### Computed volume per atom and density of crystals of three elements

Here you find 18 crystals of three elements. For each of them, the volume per atom and density were calculated with WC in Quantum ESPRESSO, and the table shows the results.

<table>
<tr><th>crystal</th><th>volume per atom (Å³)</th><th>density (g/cm³)</th></tr>
<tr><td>HfRh3B (Pm-3m)</td><td>13.66</td><td>12.104</td></tr>
<tr><td>ScPtSb (half-Heusler)</td><td>21.03</td><td>9.523</td></tr>
<tr><td>InCu2Ag (P-3m1)</td><td>15.66</td><td>9.275</td></tr>
<tr><td>CoAgO2 (R-3m)</td><td>10.41</td><td>7.930</td></tr>
<tr><td>Ti3TaC4 (Pm-3m)</td><td>10.24</td><td>7.551</td></tr>
<tr><td>HfSiO4 (I4_1/amd)</td><td>10.74</td><td>6.971</td></tr>
<tr><td>La3YO (Pm-3m)</td><td>26.45</td><td>6.550</td></tr>
<tr><td>La3ScO (Pm-3m)</td><td>25.55</td><td>6.208</td></tr>
<tr><td>Y2PN (P4/mmm)</td><td>18.41</td><td>5.025</td></tr>
<tr><td>MgSnN2 (R3m)</td><td>14.13</td><td>5.025</td></tr>
<tr><td>Ga2SbP (P3m1)</td><td>24.25</td><td>5.001</td></tr>
<tr><td>AlGaO3 (cubic perovskite)</td><td>9.68</td><td>4.966</td></tr>
<tr><td>Ti3AlC (Pm-3m)</td><td>14.24</td><td>4.258</td></tr>
<tr><td>CsCaF3 (cubic perovskite)</td><td>18.16</td><td>4.207</td></tr>
<tr><td>Mg3SeO2 (P-3m1)</td><td>12.78</td><td>3.982</td></tr>
<tr><td>Ti3AlSi (Pm-3m)</td><td>18.91</td><td>3.490</td></tr>
<tr><td>AlBN2 (P3m1)</td><td>8.24</td><td>3.315</td></tr>
<tr><td>LiHS (Pmc2_1)</td><td>15.30</td><td>1.448</td></tr>
</table>

If you sort the crystals by volume per atom, the density column shows no clear pattern. The density follows from two numbers: the mean atomic mass in u and the volume per atom in Å³. Their ratio, times 1.6605, is the density in g/cm³.